### Table of density and mean nearest-neighbour distance for a set of crystals that contain indium

For this screening we calculated the density and mean nearest-neighbour distance of 14 crystals that contain indium using mBEEF as implemented in VASP 6.6.1, and the results are collected in the table. One column, the mean atomic mass, is simply worked out from the formula rather than calculated.

```
crystal,structure,mean atomic mass (u),density (g/cm³),mean nearest-neighbour distance (Å)
InPt7,Fm-3m,185.0,20.35,2.775
InAu3,Cu3Au type,176.4,16.39,2.935
InAu3,Pmmn,176.4,16.38,2.877
InPd7,Fm-3m,107.5,11.72,2.782
InAg7,Fm-3m,108.7,10.09,2.936
InCu7,Fm-3m,70.0,9.22,2.612
In7Pd3,Im-3m,112.3,8.80,2.778
Nb6AlIn,Pm-3,87.4,8.22,2.610
InAgO2,R-3m,63.7,7.04,2.111
InCuSe2,R-3m,84.1,6.87,2.697
In3BN4,P-43m,51.4,6.83,1.836
AlIn3N4,P-43m,53.4,6.27,2.008
Al2In4Sb5P,P3m1,96.1,5.07,2.675
Na2InH4ClO4,P4/nmm,22.0,2.77,1.405
```

The largest mean nearest-neighbour distance belongs to InAg7 and the smallest mean nearest-neighbour distance to Na2InH4ClO4, with 2.936 Å and 1.405 Å respectively. The mean atomic mass and the mean nearest-neighbour distance follow each other fairly well. A higher mean atomic mass usually means a larger mean nearest-neighbour distance. An exception to this trend shows up with InPt7 and InAg7. Although InPt7 has the higher mean atomic mass of the two (185.0 u against 108.7 u), its mean nearest-neighbour distance is smaller, at 2.775 Å against 2.936 Å.